We report the Debye temperature, shear modulus and density of 16 crystals that contain tantalum, calculated at the PET-OMat-S level with UPET.

```json
[
  {"crystal": "Li3TaTe2Se2", "structure": "Cmm2", "elastic Debye temperature (K)": 111.92, "shear modulus (GPa)": 4.50, "density (g/cm³)": 3.77},
  {"crystal": "TaFeO4", "structure": "Cmcm", "elastic Debye temperature (K)": 371.81, "shear modulus (GPa)": 44.02, "density (g/cm³)": 6.18},
  {"crystal": "Ta2VO6", "structure": "Cmmm", "elastic Debye temperature (K)": 475.22, "shear modulus (GPa)": 83.76, "density (g/cm³)": 7.84},
  {"crystal": "TaMoSi3Ge", "structure": "P4mm", "elastic Debye temperature (K)": 546.35, "shear modulus (GPa)": 135.91, "density (g/cm³)": 8.23},
  {"crystal": "Ta3Nb3AsP5", "structure": "Cm", "elastic Debye temperature (K)": 453.44, "shear modulus (GPa)": 107.64, "density (g/cm³)": 8.92},
  {"crystal": "TaNbAsP", "structure": "Imm2", "elastic Debye temperature (K)": 424.23, "shear modulus (GPa)": 100.14, "density (g/cm³)": 9.35},
  {"crystal": "TaNbVC3", "structure": "P3m1", "elastic Debye temperature (K)": 662.94, "shear modulus (GPa)": 183.42, "density (g/cm³)": 9.43},
  {"crystal": "TaVN", "structure": "P3m1", "elastic Debye temperature (K)": 422.53, "shear modulus (GPa)": 94.97, "density (g/cm³)": 11.18},
  {"crystal": "Ta2VN3", "structure": "P-6", "elastic Debye temperature (K)": 536.57, "shear modulus (GPa)": 149.42, "density (g/cm³)": 11.62},
  {"crystal": "TiTa5C2N4", "structure": "Cm", "elastic Debye temperature (K)": 532.73, "shear modulus (GPa)": 163.53, "density (g/cm³)": 12.29},
  {"crystal": "TaNbWC3", "structure": "Imm2", "elastic Debye temperature (K)": 562.53, "shear modulus (GPa)": 177.22, "density (g/cm³)": 12.35},
  {"crystal": "Ta4Nb2CN2", "structure": "C2", "elastic Debye temperature (K)": 401.95, "shear modulus (GPa)": 106.32, "density (g/cm³)": 12.74},
  {"crystal": "Ta4VC5", "structure": "R-3m", "elastic Debye temperature (K)": 565.02, "shear modulus (GPa)": 183.11, "density (g/cm³)": 12.82},
  {"crystal": "Hf2Ta3CN4", "structure": "Cm", "elastic Debye temperature (K)": 431.93, "shear modulus (GPa)": 120.57, "density (g/cm³)": 14.22},
  {"crystal": "Ta5W3", "structure": "Cmm2", "elastic Debye temperature (K)": 240.77, "shear modulus (GPa)": 59.97, "density (g/cm³)": 17.39},
  {"crystal": "TaW7", "structure": "P-4m2", "elastic Debye temperature (K)": 330.08, "shear modulus (GPa)": 117.14, "density (g/cm³)": 18.28}
]
```

With 183.42 GPa, the shear modulus of TaNbVC3 is the highest in the set. At the other end, Li3TaTe2Se2 has 4.50 GPa. In general, Debye temperature and shear modulus rise together in this set. This does not hold for Ta2VO6 and TaW7: Ta2VO6 has the higher Debye temperature (475.22 K against 330.08 K), but its shear modulus is lower (83.76 GPa against 117.14 GPa). A mean shear modulus of 155.69 GPa is found for the 6 crystals that contain carbon. The remaining crystals average 89.75 GPa.